The mean nearest-neighbour distance, formation energy and density shown here were obtained from MACE-MPA-0 calculations in MACE 0.3.16 for 8 crystals of four elements. Unlike the other columns, the mean atomic mass did not come from the calculations, since it follows from the formula alone.

| crystal | structure | mean nearest-neighbour distance (Å) | formation energy (eV/atom) | mean atomic mass (u) | density (g/cm³) |
|---|---|---|---|---|---|
| NiPd2PtGe2 | P-4m2 | 2.459 | -0.460 | 102.0 | 11.3 |
| SrLu2SnO6 | R32 | 2.086 | -2.844 | 65.2 | 7.3 |
| La2ScTaO7 | Cmmm | 2.150 | -3.352 | 56.0 | 6.4 |
| Ga5InAs2N4 | Cm | 2.075 | -0.165 | 55.8 | 5.9 |
| BaZr2SnO6 | Pmm2 | 2.188 | -2.969 | 53.4 | 5.8 |
| SrZnRuO4 | I4mm | 1.993 | -1.508 | 45.4 | 5.7 |
| CaFe2AsP | I4mm | 2.385 | -0.694 | 51.5 | 5.6 |
| Mg2ZnHgTe4 | R3m | 2.778 | -0.607 | 103.1 | 5.0 |

The formation energy ranged from -3.352 eV/atom for La2ScTaO7 to -0.165 eV/atom for Ga5InAs2N4. I looked for a link between formation energy and mean atomic mass but found none that was clear in these data. For the 4 crystals that contain oxygen, the mean formation energy came to -2.668 eV/atom, compared with -0.481 eV/atom for all the others.